What follows is a table of 6 sheets that contain zirconium together with their work function and layer spacing. The values are not measured but calculated, using PBE+D3(BJ) as implemented in GPAW 26.7.0.

```
crystal                         form  work function (eV)  layer spacing (Å)
ZrTe2        turned 180°, Te over Te                 4.8              7.346
ZrMoS4                      2 layers                 6.2              5.949
ZrCl            parallel, Cl over Zr                 3.8              8.869
ZrMoTe2Se2                  2 layers                 4.8              7.097
ZrSnSe4                     2 layers                 5.9              6.089
ZrHf2Te3Se3                 2 layers                 4.9              6.435
```

The work function and the layer spacing tend to run in opposite directions: where the work function is larger, the layer spacing is mostly smaller. Of the crystals listed, ZrCl has the largest layer spacing, 8.869 Å, and ZrMoS4 the smallest, at 5.949 Å.